**Outward shift of the neighbours, defect formation energy and maximum shift of a host atom of point defects in crystals that contain scandium**

This page collects the calculated outward shift of the neighbours, defect formation energy and maximum shift of a host atom of 11 point defects in crystals that contain scandium, obtained with MACE-MPA-0 in MACE.

| crystal | crystal structure | defect | mean outward shift of neighbours (Å) | defect formation energy (eV) | max. shift of a host atom (Å) |
|---|---|---|---|---|---|
| Y2ScInN4 | I4/mmm | Y vacancy, cell of 31 atoms | 0.1 | 7.66 | 0.269 |
| ScTaO4 | P2/c | O vacancy (next to 2 Sc and 1 Ta), cell of 23 atoms | 0.1 | 6.47 | 0.151 |
| ScTaC2 | R-3m | Sc vacancy, cell of 27 atoms | 0.1 | 6.35 | 0.082 |
| Sc3AlGa2N6 | Cm | Ga vacancy (site 2 of 2), cell of 35 atoms | 0.2 | 3.82 | 0.288 |
| Sc5InN6 | C2/m | N vacancy (next to 1 In and 5 Sc), cell of 23 atoms | 0.0 | 3.07 | 0.171 |
| ScAlGa2O6 | R3 | Ga-on-Al antisite, cell of 40 atoms | 0.1 | 2.91 | 0.072 |
| Sc3AlIn2N6 | Cm | N vacancy (next to 2 Al, 1 In and 3 Sc), cell of 35 atoms | 0.0 | 2.42 | 0.673 |
| ScInPt | P-62m | In vacancy, cell of 26 atoms | −0.2 | 1.81 | 0.531 |
| NaScZn4N4 | P2/m | N vacancy (next to 1 Na, 2 Sc and 4 Zn), cell of 29 atoms | 0.0 | 1.51 | 0.350 |
| ScNi2Si2 | I4/mmm | Ni-on-Si antisite, cell of 25 atoms | 0.0 | 1.36 | 0.039 |
| CaScPt4 | F-43m | Ca-on-Sc antisite, cell of 24 atoms | 0.0 | −0.27 | 0.048 |

On the whole, the outward shift of the neighbours is larger where the defect formation energy is higher. The In vacancy in ScInPt goes against this: its defect formation energy is higher than that of the Ca-on-Sc antisite in CaScPt4 (1.81 eV against −0.27 eV), yet its outward shift of the neighbours is smaller (−0.2 Å against 0.0 Å). Of all entries, the Y vacancy in Y2ScInN4 has the highest defect formation energy (7.66 eV) and the Ca-on-Sc antisite in CaScPt4 the lowest defect formation energy (−0.27 eV). The energies given are for neutral defects whose atoms are exchanged with the pure elements.